Using UPET 0.3.1 and PET-OMat-S, we calculated the elastic constant C44 and mean nearest-neighbour distance for 7 crystals of space group P-4m2, and the table shows the results.

| crystal | C44 (GPa) | mean nearest-neighbour distance (Å) |
|---|---|---|
| Fe3Pd3Pt2 | 84.6 | 2.710 |
| In4SbP2N | 32.1 | 2.493 |
| SiGeSn2 | 39.4 | 2.652 |
| MnCoPd3Pt3 | 93.3 | 2.741 |
| TiAl3Co3W | 83.5 | 2.604 |
| V3C2F | 70.7 | 2.127 |
| Li2FeCoAs2 | 24.8 | 2.457 |

MnCoPd3Pt3 has the highest elastic constant C44 in the table, at 93.3 GPa, and Li2FeCoAs2 the lowest, at 24.8 GPa. Here elastic constant C44 and mean nearest-neighbour distance go hand in hand. Where the elastic constant C44 is higher, the mean nearest-neighbour distance is usually larger too. The trend does not hold for V3C2F and In4SbP2N. With 70.7 GPa against 32.1 GPa, V3C2F is the one whose elastic constant C44 is higher, but its mean nearest-neighbour distance is smaller (2.127 Å against 2.493 Å).